I ran SCAN calculations in GPAW 26.7.0 for 17 films that contain gallium, and the table collects the resulting electron affinity, minimum direct gap and ionisation energy. The geometries were relaxed beforehand, using PBEsol.

```
crystal           crystal structure                    film  electron affinity (eV)  minimum direct gap (eV)  ionisation energy (eV)
GaAlN2(11-20)                  P3m1                   9.4 Å                   3.281                    2.817                    6.10
AlGa2P3(100)                   Imm2                   3.9 Å                   3.749                    2.473                    6.01
Al2GaAsP2(11-20)               P3m1                   3.9 Å                   3.720                    2.466                    5.99
GaP(110)                zinc blende                   3.8 Å                   3.739                    2.389                    5.85
Al2GaAs3(11-20)                P3m1                   4.0 Å                   3.706                    2.212                    5.72
Ga2AsP(11-20)                   R3m                   3.9 Å                   3.694                    2.204                    5.63
Al3Ga2As3P2(010)                 Cm                   5.9 Å                   5.077                    0.867                    5.60
GaBP2(11-20)                   P3m1                   5.2 Å                   5.322                    0.527                    5.55
GaIn2P3(100)                  I-4m2                  10.1 Å                   4.202                    1.493                    5.38
GaCuSe2(110)                  I-42d                  11.9 Å                   4.127                    1.171                    5.30
AlGaInAs3(100)                 Imm2                   8.2 Å                   4.022                    1.403                    5.21
GaTlAsP(11-20)                  R3m                   6.2 Å                   4.660                    0.630                    5.21
GaAs(110)               zinc blende                   8.0 Å                   3.985                    1.516                    5.18
GaIn2As3(100)                 I-4m2                   8.4 Å                   3.968                    1.084                    5.05
Ga2InN3(10-10)                    –  8 Å, In at the surface                   4.420                    0.550                    4.97
GaSb(110)               zinc blende                  13.0 Å                   4.130                    0.735                    4.61
LiGaGe(11-20)                P6_3mc                   4.2 Å                   3.509                    0.213                    3.71
```

I see a general tendency for the ionisation energy to be higher when the minimum direct gap is larger. It is a tendency, not a law. The rule does not hold for GaAs(110) compared with Al3Ga2As3P2(010). Its minimum direct gap is larger (1.516 eV versus 0.867 eV), but its ionisation energy is lower (5.18 eV versus 5.60 eV). GaIn2As3(100) and GaBP2(11-20) also go against the trend. With 1.084 eV, the minimum direct gap of GaIn2As3(100) is larger than the 0.527 eV of GaBP2(11-20), but its ionisation energy is lower, at 5.05 eV compared with 5.55 eV. The minimum direct gaps range from 0.213 eV for LiGaGe(11-20) up to 2.817 eV for GaAlN2(11-20). Averaging the minimum direct gap gives 2.040 eV for the 6 crystals that contain aluminium and 1.137 eV for all the others.